## Results for point defects in crystals that contain silicon: outward shift of the neighbours and maximum shift of a host atom

For 16 point defects in crystals that contain silicon, the table gives the outward shift of the neighbours and maximum shift of a host atom. These are calculated values, obtained with GFN1-xTB in tblite 0.8.0.

| crystal | crystal structure | defect | mean outward shift of neighbours (Å) | max. shift of a host atom (Å) |
|---|---|---|---|---|
| SiSn9 | R3m | Sn vacancy (site 7 of 9), cell of 29 atoms | −0.84 | 0.9 |
| Si2GeSn3 | P3m1 | Ge vacancy, cell of 23 atoms | −0.65 | 1.3 |
| Si3Sn | R3m | Sn vacancy, cell of 27 atoms | −0.51 | 0.9 |
| Si4Ge3Sn | P3m1 | Si vacancy (next to 1 Ge and 3 Sn), cell of 31 atoms | −0.48 | 0.6 |
| Si | I4_1/amd | Si vacancy, +1% biaxial strain in the (001) plane, cell of 31 atoms | −0.42 | 0.5 |
| Si4SnC5 | R3m | C vacancy (site 4 of 5), cell of 29 atoms | −0.17 | 0.4 |
| Si7Ge6Sn | R3m | Si vacancy (site 7 of 7), cell of 41 atoms | −0.15 | 0.2 |
| SiGe7Sn2 | Cm | Sn vacancy (next to 4 Ge), cell of 29 atoms | −0.14 | 0.3 |
| Si5Ge4Sn | Imm2 | Ge vacancy (next to 2 Ge and 2 Si), cell of 49 atoms | −0.13 | 0.2 |
| SiGe2Sn | Cm | Si-on-Ge antisite (site 4 of 4), cell of 32 atoms | −0.04 | 0.0 |
| SiGe | I-4m2 | Si-on-Ge antisite (next to 2 Ge and 2 Si), −0.8% biaxial strain in the (001) plane, cell of 30 atoms | −0.04 | 0.0 |
| SiGe11 | P3m1 | Si-on-Ge antisite (site 8 of 11), cell of 48 atoms | −0.03 | 0.0 |
| SiGe5 | Cm | Ge-on-Si antisite, +1.5% biaxial strain in the (11-20) plane, cell of 24 atoms | 0.03 | 0.0 |
| Si7Ge | P-4m2 | Ge-on-Si antisite (site 2 of 4), −3% biaxial strain in the (001) plane, cell of 32 atoms | 0.06 | 0.1 |
| SiC | P6_3mc | Si vacancy (site 2 of 2), −1.5% biaxial strain in the (0001) plane, cell of 31 atoms | 0.24 | 0.3 |
| Si2GeC | R3m | Ge-on-C antisite, +0.5% biaxial strain in the (0001) plane, cell of 28 atoms | 0.35 | 0.4 |

Crystals with a larger maximum shift of a host atom mostly have a smaller outward shift of the neighbours, though the trend is not strict. One exception is the Ge-on-C antisite in Si2GeC, with a maximum shift of a host atom of 0.4 Å and an outward shift of the neighbours of 0.35 Å, compared with the Si-on-Ge antisite in SiGe2Sn, with a maximum shift of a host atom of 0.0 Å and an outward shift of the neighbours of −0.04 Å. Its maximum shift of a host atom is larger, but its outward shift of the neighbours is larger. Comparing the Si vacancy in SiC with the Si-on-Ge antisite in SiGe gives a further exception. The maximum shift of a host atom is larger for the Si vacancy in SiC (0.3 Å against 0.0 Å), but the outward shift of the neighbours of the Si vacancy in SiC is larger (0.24 Å against −0.04 Å).